## Crystals that contain germanium: minimum direct gaps

Below are minimum direct gaps for 6 crystals that contain germanium. The values come from MS2 calculations run in VASP. These calculations used structures already relaxed with LDA. The mean atomic mass is not a calculated result. It follows from the formula.

```json
[
  {"crystal": "TiGeO4", "structure": "P2_1", "mean atomic mass (u)": 30.75, "minimum direct gap (eV)": 4.796},
  {"crystal": "SiGeO4", "structure": "P2_1", "mean atomic mass (u)": 27.45, "minimum direct gap (eV)": 4.507},
  {"crystal": "ZrGeO4", "structure": "P-4m2", "mean atomic mass (u)": 37.98, "minimum direct gap (eV)": 1.481},
  {"crystal": "Si2GeN4", "structure": "Pm", "mean atomic mass (u)": 26.40, "minimum direct gap (eV)": 4.244},
  {"crystal": "RbKGe2O3", "structure": "R-3m", "mean atomic mass (u)": 45.40, "minimum direct gap (eV)": 1.493},
  {"crystal": "Si2Ge2SnC", "structure": "Imm2", "mean atomic mass (u)": 55.36, "minimum direct gap (eV)": 0.715}
]
```

4.796 eV for TiGeO4 is the largest minimum direct gap listed. The smallest is 0.715 eV, for Si2Ge2SnC. Sorting by mean atomic mass brings out an inverse trend. A higher mean atomic mass generally means a smaller minimum direct gap. TiGeO4 and Si2GeN4 go against this. TiGeO4 has the higher mean atomic mass (30.75 u against 26.40 u), yet its minimum direct gap is larger: 4.796 eV against 4.244 eV.